# Screening of crystals of space group Cm that contain rhodium: lattice parameter a and density

For each of 10 crystals of space group Cm that contain rhodium, the lattice parameter a and density given in the table were obtained from PBEsol calculations carried out with VASP 6.6.1.

| crystal | a (Å) | density (g/cm³) |
|---|---|---|
| CoNi2RhRu | 7.957 | 10.9 |
| Co2NiRhRu | 7.968 | 10.9 |
| Ni3RhRu | 7.973 | 10.9 |
| Al6Co2RhRu3 | 8.308 | 7.5 |
| Co2RhIr | 8.562 | 14.2 |
| Al4Rh3 | 9.045 | 6.7 |
| TaCu5RhMo | 9.157 | 11.1 |
| Co3Rh2Ir | 9.394 | 13.1 |
| Al5Ni2Cu2Rh | 11.767 | 6.0 |
| NiRh2Te4 | 12.593 | 8.8 |

The largest lattice parameter a in the table belongs to NiRh2Te4, with 12.593 Å. At the other end of the range lies CoNi2RhRu, with 7.957 Å. Within this set, the density offers no reliable guide to the lattice parameter a. The 4 crystals that contain ruthenium have a mean lattice parameter a of 8.052 Å, compared with 10.086 Å for the remaining ones.